The ionisation energy and minimum direct gap of single layers

We calculated the ionisation energy and minimum direct gap of 7 single layers. The calculations used revTPSS and were run in VASP. Relaxation of the structures was done earlier, with PBEsol.

| crystal | ionisation energy (eV) | minimum direct gap (eV) |
|---|---|---|
| CuBr | 5.2 | 1.8 |
| AuBr | 5.9 | 0.4 |
| InSbS3 | 6.0 | 2.0 |
| ScSbS3 | 6.1 | 1.9 |
| YSbS3 | 6.2 | 1.9 |
| AgBr | 6.4 | 2.0 |
| LiBr | 7.4 | 5.9 |

In general, a higher ionisation energy goes with a larger minimum direct gap. YSbS3 and InSbS3 go against this. YSbS3 has a higher ionisation energy (6.2 eV against 6.0 eV), yet its minimum direct gap is smaller (1.9 eV against 2.0 eV). The largest minimum direct gap belongs to LiBr, at 5.9 eV. The smallest belongs to AuBr, at 0.4 eV.